In SIESTA, with AM05, the band gap, mean nearest-neighbour distance and formation energy were calculated for 10 crystals that contain phosphorus, and the table reports the results.

```json
[
  {"crystal": "K4HgP2", "structure": "R-3m", "band gap (eV)": 1.129, "mean nearest-neighbour distance (Å)": 2.904, "formation energy (eV/atom)": -0.426},
  {"crystal": "Mg3Ag2P2S", "structure": "P4/mmm", "band gap (eV)": 0.000, "mean nearest-neighbour distance (Å)": 2.649, "formation energy (eV/atom)": -0.487},
  {"crystal": "AlIn2SbP2", "structure": "Imm2", "band gap (eV)": 0.378, "mean nearest-neighbour distance (Å)": 2.544, "formation energy (eV/atom)": -0.182},
  {"crystal": "Bi4P4TeS5", "structure": "P2/m", "band gap (eV)": 0.000, "mean nearest-neighbour distance (Å)": 2.525, "formation energy (eV/atom)": 0.105},
  {"crystal": "Ga2In6SbAsP6", "structure": "Cm", "band gap (eV)": 0.197, "mean nearest-neighbour distance (Å)": 2.503, "formation energy (eV/atom)": -0.211},
  {"crystal": "ZnSiBiP", "structure": "R3m", "band gap (eV)": 0.000, "mean nearest-neighbour distance (Å)": 2.435, "formation energy (eV/atom)": 0.318},
  {"crystal": "Al2Ga5InSb2P6", "structure": "Pm", "band gap (eV)": 0.000, "mean nearest-neighbour distance (Å)": 2.426, "formation energy (eV/atom)": -0.259},
  {"crystal": "In4As2PN", "structure": "P1", "band gap (eV)": 0.000, "mean nearest-neighbour distance (Å)": 2.400, "formation energy (eV/atom)": -0.081},
  {"crystal": "Cs2PNO6", "structure": "Pm", "band gap (eV)": 3.041, "mean nearest-neighbour distance (Å)": 1.718, "formation energy (eV/atom)": -1.602},
  {"crystal": "RbPH2O4", "structure": "P2_1/m", "band gap (eV)": 5.312, "mean nearest-neighbour distance (Å)": 1.450, "formation energy (eV/atom)": -1.884}
]
```

Taken over the whole table, a smaller band gap is mostly found together with a higher formation energy. An exception is AlIn2SbP2 against Mg3Ag2P2S: AlIn2SbP2 has the higher formation energy of the two (−0.182 eV/atom against −0.487 eV/atom), yet its band gap of 0.378 eV is larger than that of Mg3Ag2P2S (0.000 eV).